Calculated electron affinity, ionisation energy and band gap for sheets that contain lead

Each row of the table is one of 16 sheets that contain lead. The columns hold electron affinity, ionisation energy and band gap, and these were computed in VASP with PBEsol.

```
crystal       electron affinity (eV)  ionisation energy (eV)  band gap (eV)
Pb4S3O                           3.1                    3.86          0.803
Pb4SO3                           2.7                    4.21          1.482
Pb2SO                            3.0                    4.24          1.258
Pb4Se3S                          3.2                    4.38          1.185
Pb2BrN                           4.8                    5.74          0.965
SnPbI4                           3.9                    5.89          2.021
GeSnPb6I16                       3.9                    5.92          2.029
PbBi2Se4                         5.1                    5.95          0.846
SnPb3I8                          3.9                    5.95          2.073
Pb3SO6                           3.3                    5.99          2.682
SnPbI2Br2                        4.2                    6.09          1.925
GePb3I8                          3.9                    6.14          2.231
HgPbBr4                          4.8                    6.74          1.968
PbBrF                            4.1                    7.06          2.958
Hg3SiPb2Cl18                     6.1                    7.43          1.344
ZnPbCl6                          6.1                    7.92          1.776
```

ZnPbCl6 has the highest ionisation energy in the table, 7.92 eV. At the other end, Pb4S3O has the lowest ionisation energy, 3.86 eV. The ionisation energy and the electron affinity tend to move together. A crystal with a higher ionisation energy usually has a larger electron affinity as well. Pb3SO6 and Pb2BrN go against this tendency. Pb3SO6 has the higher ionisation energy of the two (5.99 eV and 5.74 eV), but its electron affinity of 3.3 eV is smaller than that of Pb2BrN, which is 4.8 eV. For the ionisation energy, a mean of 4.54 eV holds for the 5 crystals that contain sulfur, and a mean of 6.44 eV for the others. The ionisation energy alone does not fix the electron affinity. PbBi2Se4 and Pb3SO6 have a similar ionisation energy, 5.95 eV and 5.99 eV, and still a clearly different electron affinity, 5.1 eV and 3.3 eV.